## Change in volume per atom, density of states near the Fermi level and distance to the site's neighbours of point defects in crystals that contain lithium

For 6 point defects in crystals that contain lithium we compute the change in volume per atom, density of states near the Fermi level and distance to the site's neighbours with LDA, using SIESTA, and collect the results in the table below.

```json
[
  {"crystal": "CaLiCu4", "crystal structure": "Cmmm", "defect": "25% Zr, +0.5% biaxial strain in the (100) plane", "change in volume (%)": -0.943, "DOS within 0.4 eV of the Fermi level (states/eV per atom)": 0.486, "mean distance to neighbours (Å)": 3.0960},
  {"crystal": "LiPd2Ge", "crystal structure": "Heusler", "defect": "12.5% Al", "change in volume (%)": -0.290, "DOS within 0.4 eV of the Fermi level (states/eV per atom)": 0.439, "mean distance to neighbours (Å)": 2.5644},
  {"crystal": "Li2ZrRh4Bi", "crystal structure": "R-3m", "defect": "25% Ag", "change in volume (%)": 5.341, "DOS within 0.4 eV of the Fermi level (states/eV per atom)": 0.397, "mean distance to neighbours (Å)": 2.9796},
  {"crystal": "Li2CuSn", "crystal structure": "F-43m", "defect": "12.5% Ni", "change in volume (%)": -0.680, "DOS within 0.4 eV of the Fermi level (states/eV per atom)": 0.272, "mean distance to neighbours (Å)": 2.6200},
  {"crystal": "Li3Ti4O8", "crystal structure": "C2/m", "defect": "12.5% Hf", "change in volume (%)": 2.243, "DOS within 0.4 eV of the Fermi level (states/eV per atom)": 0.243, "mean distance to neighbours (Å)": 2.0714},
  {"crystal": "LiTi2O4", "crystal structure": "spinel", "defect": "6.25% B", "change in volume (%)": 1.939, "DOS within 0.4 eV of the Fermi level (states/eV per atom)": 0.178, "mean distance to neighbours (Å)": 2.0503}
]
```

As a rule, though not without exception, the crystals with the larger distance to the site's neighbours also show the higher density of states near the Fermi level. One exception concerns Li2ZrRh4Bi with 25% Ag and LiPd2Ge with 12.5% Al: Li2ZrRh4Bi with 25% Ag has the larger distance to the site's neighbours, 2.9796 Å compared with 2.5644 Å, but its density of states near the Fermi level, 0.397 states/eV per atom, is lower than the 0.439 states/eV per atom of LiPd2Ge with 12.5% Al.